Below, the lattice parameter a and density of 13 crystals of space group Pmm2 that contain nitrogen are shown. These values were obtained from r2SCAN+rVV10 calculations in VASP. It cannot be concluded from calculations of this kind that every crystal listed can be made. Some of them exist only on paper.

```
crystal,a (Å),density (g/cm³)
GaBN2,2.7759,4.0
La2WMoN6,3.9139,8.0
In2B2AsN3,2.7435,5.8
CrMoN2,2.7229,8.1
NbMoN2,2.8622,8.5
ZrTiI2N2,3.6402,5.2
Sc2AlInN4,3.1419,5.4
HfMoN2,2.8669,11.6
WMoN2,2.8545,12.6
TaNb2VN4,2.9146,9.5
Hf2TaNbN4,3.0397,12.9
Zr2TaNbN4,3.0659,9.4
AlB3N4,2.6340,2.3
```

In this table, no clear relation is seen between lattice parameter a and density.